How crystals of space group Ima2 compare in lattice parameter b and electron mean free path at 300 K

What follows are the calculated lattice parameter b and electron mean free path at 300 K of 6 crystals of space group Ima2. The method was PBEsol, and the program was the unnamed code.

| crystal | b (Å) | electron mean free path at 300 K (nm) |
|---|---|---|
| HfWSi | 6.21 | 6 |
| ZrTaSi | 6.33 | 6 |
| HfTaSi | 6.30 | 5 |
| HfMoSi | 6.22 | 7 |
| HfNbSi | 6.31 | 5 |
| TaWSi | 6.02 | 3 |

The lattice parameter b and the electron mean free path at 300 K do not follow each other in any obvious way. HfMoSi has the longest electron mean free path at 300 K in the table. The shortest belongs to TaWSi.